For 20 crystals that contain sulfur we calculated the density and formation energy with mBEEF in VASP 6.6.1, and the table collects the results. The column with the mean atomic mass needs no calculation at all. You can read it off the formula.

| crystal | structure | density (g/cm³) | formation energy (eV/atom) | mean atomic mass (u) |
|---|---|---|---|---|
| CaWS4 | I4_1/a | 3.836 | −0.9900 | 58.7 |
| CdCu2SiSe2S2 | Fmm2 | 4.861 | −0.4893 | 61.2 |
| GaAuSnS4 | I-4 | 5.044 | −0.4023 | 73.4 |
| BeAg2GeS4 | I-4 | 4.444 | −0.5100 | 53.2 |
| HfSnS4 | I-4 | 3.828 | −0.9061 | 70.9 |
| Ga2TeS2 | I4_1md | 4.072 | −0.6477 | 66.2 |
| Sn2SeS3 | R-3m | 4.582 | −0.3959 | 68.8 |
| TiS | NiAs type | 4.500 | −1.4234 | 40.0 |
| Sr2MgS3 | P-3m1 | 3.378 | −2.0680 | 49.3 |
| LiGaS2 | I-42d | 2.955 | −1.1876 | 35.2 |
| SnS2 | Fd-3m | 4.198 | −0.4259 | 60.9 |
| TaS | NiAs type | 11.876 | −0.5938 | 106.5 |
| LiGaSeS | I2_12_12_1 | 3.607 | −1.0962 | 46.9 |
| CoS | NiAs type | 6.149 | −0.3057 | 45.5 |
| Sn2PbS3 | P-3m1 | 5.891 | −0.3930 | 90.1 |
| CdWS4 | I4_1/a | 4.046 | −0.4732 | 70.7 |
| AlCuS2 | P6_3/mmc | 3.439 | −0.8205 | 38.7 |
| GeSeS | P4/mbm | 4.870 | 0.1506 | 61.2 |
| SnSeS | P4/mbm | 5.212 | −0.0885 | 76.6 |
| Li2Al2SeS3 | C2 | 2.474 | −1.4378 | 30.4 |

Of all the crystals here, GeSeS has the highest formation energy, at 0.1506 eV/atom, and Sr2MgS3 has the lowest, at −2.0680 eV/atom. In general, a higher density comes with a higher formation energy in this table, with some exceptions. TaS and Sn2SeS3 go against the trend. TaS has the higher density of the two (11.876 g/cm³ versus 4.582 g/cm³), but its formation energy of −0.5938 eV/atom is lower than the −0.3959 eV/atom we get for Sn2SeS3.